Computed with LDA (Quantum ESPRESSO 7.5): density of states near the Fermi level and Poisson's ratio for 8 crystals that contain tantalum. Mean atomic mass comes straight from the formula, not from the calculations.

```
crystal	structure	DOS within 0.2 eV of the Fermi level (states/eV per atom)	mean atomic mass (u)	Poisson's ratio
BaTaO3	cubic perovskite	0.22	73.3	0.2860
Hf2TaC3	P-3m1	0.23	95.7	0.2017
TaC	rock salt	0.31	96.5	0.2282
TaSi	Cmmm	0.40	104.5	0.2955
TaNi2Pb	Heusler	0.46	126.4	0.4144
TaInNi2	Heusler	0.54	103.3	0.3657
TaP	rock salt	0.65	106.0	0.3200
Ta2PtW	P4/mmm	0.79	185.2	0.3567
```

- At 0.4144, the Poisson's ratio of TaNi2Pb is the highest here. The Poisson's ratio of Hf2TaC3, 0.2017, is the lowest.
- Where the mean atomic mass is higher, the Poisson's ratio is mostly higher as well.
- TaP and TaInNi2 go against this: TaP has the higher mean atomic mass (106.0 u vs 103.3 u), yet its Poisson's ratio is lower (0.3200 vs 0.3657).